### Calculated band gap and ionisation energy of films with (11-20) faces

The following values of band gap and ionisation energy for 14 films with (11-20) faces are calculated, not measured. The calculations used r2SCAN as implemented in VASP. These calculations start from structures that had already been relaxed with PBEsol.

| crystal | crystal structure | film | band gap (eV) | ionisation energy (eV) |
|---|---|---|---|---|
| InBSbN(11-20) | P3m1 | 7.2 Å | 0.23 | 4.427 |
| Ga2In2SbAs3(11-20) | R3m | 6.4 Å | 0.48 | 5.066 |
| K4ZnAs2(11-20) | R-3m | 5.7 Å | 0.78 | 2.084 |
| YScAlN3(11-20) | P3m1 | 4.8 Å | 0.91 | 3.469 |
| CaMg2Bi2(11-20) | P-3m1 | 9.5 Å | 1.05 | 4.262 |
| B2SbAs(11-20) | R3m | 3.5 Å | 1.29 | 5.332 |
| AlSb(11-20) | wurtzite | 13.1 Å | 1.32 | 5.139 |
| ZnHgS2(11-20) | – | 8 Å, S at the surface | 1.78 | 6.094 |
| Pb5Se2S3(11-20) | R-3m | 4.2 Å | 1.97 | 4.989 |
| NaBiS2(11-20) | R-3m | 8.0 Å | 2.11 | 4.919 |
| MgCdTeS(11-20) | R3m | 8.6 Å | 2.34 | 6.069 |
| CdZnS2(11-20) | – | 8 Å, S at the surface | 2.67 | 6.383 |
| Al2PN(11-20) | R3m | 3.4 Å | 3.14 | 6.137 |
| CsKBr2(11-20) | – | 7 Å, Cs at the surface | 4.60 | 5.681 |

The highest ionisation energy here belongs to CdZnS2(11-20) (6.383 eV), and the lowest to K4ZnAs2(11-20) (2.084 eV). The band gap and the ionisation energy tend to go up and down together across the table.

B2SbAs(11-20) does not follow this pattern: its ionisation energy is higher than that of NaBiS2(11-20) (5.332 eV against 4.919 eV), yet its band gap is smaller (1.29 eV against 2.11 eV). Comparing Ga2In2SbAs3(11-20) with CaMg2Bi2(11-20) gives a further exception. Although the ionisation energy is higher for Ga2In2SbAs3(11-20) (5.066 eV) than for CaMg2Bi2(11-20) (4.262 eV), the band gap of Ga2In2SbAs3(11-20) (0.48 eV) is smaller than that of CaMg2Bi2(11-20) (1.05 eV). Crystals that contain arsenic, of which there are 3, have a mean ionisation energy of 4.161 eV. The rest average 5.234 eV.